For 16 crystals of space group R-3, the band gap and mean nearest-neighbour distance were calculated with r2SCAN, using VASP. The results are given in the following table.

```
crystal     band gap (eV)  mean nearest-neighbour distance (Å)
ZnSiCl6             2.901                                2.258
La3Pt2              0.000                                3.002
KTaO3               5.003                                2.080
Al10CuW             0.000                                2.729
Al6WO12             3.502                                1.868
TlMo6S8             0.000                                2.446
Ta3Nb3GaPt          0.000                                2.634
ZrPdF6              0.000                                2.037
TiZnF6              4.561                                1.895
Sb                  0.000                                2.917
La2ScAlO6           4.919                                2.031
InTlB2O6            2.116                                1.546
CuAg4AuSn6          0.000                                2.753
Pd3PtAs8            0.000                                2.451
La2HfPbO6           2.675                                2.181
VAuO3               0.689                                1.880
```

Of all entries, La3Pt2 has the largest mean nearest-neighbour distance (3.002 Å) and InTlB2O6 the smallest (1.546 Å). The data indicate that a smaller band gap is usually found alongside a larger mean nearest-neighbour distance. One departure from this concerns KTaO3 and InTlB2O6. Although the mean nearest-neighbour distance of KTaO3 is larger, at 2.080 Å against 1.546 Å, its band gap is larger, at 5.003 eV against 2.116 eV. ZnSiCl6 and ZrPdF6 form a further pair that does not follow the tendency. For ZnSiCl6 the mean nearest-neighbour distance is 2.258 Å and for ZrPdF6 it is 2.037 Å, so the mean nearest-neighbour distance of ZnSiCl6 is larger. The band gap of ZnSiCl6, 2.901 eV, is still larger than that of ZrPdF6, 0.000 eV.